For 8 crystals that contain oxygen I calculated the band gaps with B3LYP, using Quantum ESPRESSO, and collected the results below. The geometries used here were relaxed with PBE first. Mean atomic mass is listed for reference. It follows from the formula.

```
crystal                    band gap (eV)  mean atomic mass (u)
NaNbO3 (R3m)                         4.1                  32.8
LaYO3 (P3m1)                         5.9                  55.2
YCrO3 (R-3c)                         4.4                  37.8
SrTiO3 (cubic perovskite)            3.6                  36.7
La2Ti2O7 (Fd-3m)                     4.7                  44.1
BaZrO3 (cubic perovskite)            5.0                  55.3
KNbO3 (R3m)                          4.1                  36.0
LiNbO3 (R3m)                         4.5                  29.6
```

The largest band gap belongs to LaYO3 (5.9 eV), the smallest to SrTiO3 (3.6 eV). As a rule, though with exceptions, the mean atomic mass is higher where the band gap is larger. Compare LiNbO3 and SrTiO3: LiNbO3 has a band gap of 4.5 eV and SrTiO3 one of 3.6 eV, so LiNbO3 has the larger band gap. Its mean atomic mass is lower, though: 29.6 u for LiNbO3, 36.7 u for SrTiO3.